Defect formation energy, outward shift of the neighbours and maximum shift of a host atom of point defects in crystals that contain gallium

The table lists defect formation energy, outward shift of the neighbours and maximum shift of a host atom for 9 point defects in crystals that contain gallium. All values were calculated with PET-OMat-S in UPET 0.3.1.

| crystal | crystal structure | defect | defect formation energy (eV) | mean outward shift of neighbours (Å) | max. shift of a host atom (Å) |
|---|---|---|---|---|---|
| GaAlAs2 | Pmc2_1 | Al-on-Ga antisite, cell of 32 atoms | -0.3 | -0.01 | 0.0 |
| Al3Ga5N8 | P3m1 | Al-on-Ga antisite (site 5 of 5), cell of 48 atoms | -1.9 | -0.06 | 0.1 |
| Mn3Ga | I4/mmm | Mn vacancy (site 1 of 2), cell of 31 atoms | 1.3 | -0.03 | 0.1 |
| GaInAsP | C222 | In-on-Ga antisite, −2.4% biaxial strain in the (110) plane, cell of 32 atoms | 0.4 | 0.13 | 0.1 |
| Ga4AsP3 | P-4m2 | P vacancy (site 2 of 2), cell of 31 atoms | 3.1 | -0.13 | 0.1 |
| Ga3InAsP3 | P3m1 | As vacancy, cell of 31 atoms | 2.9 | -0.12 | 0.2 |
| AlGaInP3 | P3m1 | P vacancy (next to 3 Al and 1 Ga), cell of 35 atoms | 3.8 | -0.08 | 0.3 |
| Ga3AsP2 | I-4m2 | Ga vacancy (next to 2 As and 2 P), cell of 29 atoms | 3.5 | -0.24 | 0.4 |
| Li4Ga2PdPt | R3m | Ga vacancy (8-fold site), cell of 31 atoms | 1.6 | -0.21 | 0.8 |

Where the outward shift of the neighbours is larger, the defect formation energy is usually lower. Compare the P vacancy in AlGaInP3 (outward shift of the neighbours -0.08 Å, defect formation energy 3.8 eV) with the Ga vacancy in Li4Ga2PdPt (outward shift of the neighbours -0.21 Å, defect formation energy 1.6 eV). The P vacancy in AlGaInP3 has the larger outward shift of the neighbours, yet the higher defect formation energy.

At 3.8 eV, the defect formation energy of the P vacancy in AlGaInP3 is the highest in the table. The lowest is that of the Al-on-Ga antisite in Al3Ga5N8, at -1.9 eV. The 5 crystals that contain phosphorus have a mean defect formation energy of 2.7 eV, the others a mean of 0.2 eV.